Properties of crystals that contain zirconium: density and mean nearest-neighbour distance

Calculations with r2SCAN in VASP supplied the density and mean nearest-neighbour distance shown below for 8 crystals that contain zirconium. The column of mean atomic mass is fixed by the formula of each crystal and is not a computed result.

```
crystal              mean atomic mass (u)  density (g/cm³)  mean nearest-neighbour distance (Å)
ZrHfTi2O8 (I-4)                        41            6.409                                1.898
Zr2SnC (P6_3/mmc)                      78            7.187                                2.512
ZrAlWC (P-6m2)                         79            8.708                                2.359
Zr3Nb2O10 (C2/m)                       41            6.405                                2.165
ZrHfTi2O8 (Imm2)                       41            5.917                                1.972
Rb2ZrCl6 (Fm-3m)                       53            2.979                                2.723
Zr5GaSn3 (P6_3/mcm)                    98            7.587                                2.866
Zr3WSi5Ge3 (P2)                        68            6.950                                2.633
```

As a rule, though not without exceptions, the crystals whose mean nearest-neighbour distance is larger also have the higher mean atomic mass. The tendency does not hold for Rb2ZrCl6 and ZrAlWC. With a mean nearest-neighbour distance of 2.723 Å, Rb2ZrCl6 exceeds ZrAlWC (2.359 Å), while its mean atomic mass of 53 u is lower than the 79 u of ZrAlWC. No crystal in the table exceeds the mean nearest-neighbour distance of Zr5GaSn3, which is 2.866 Å, and none falls below that of ZrHfTi2O8 (I-4), which is 1.898 Å.

Whether every one of these crystals can actually be made is not shown by such calculations. Some are known only on paper.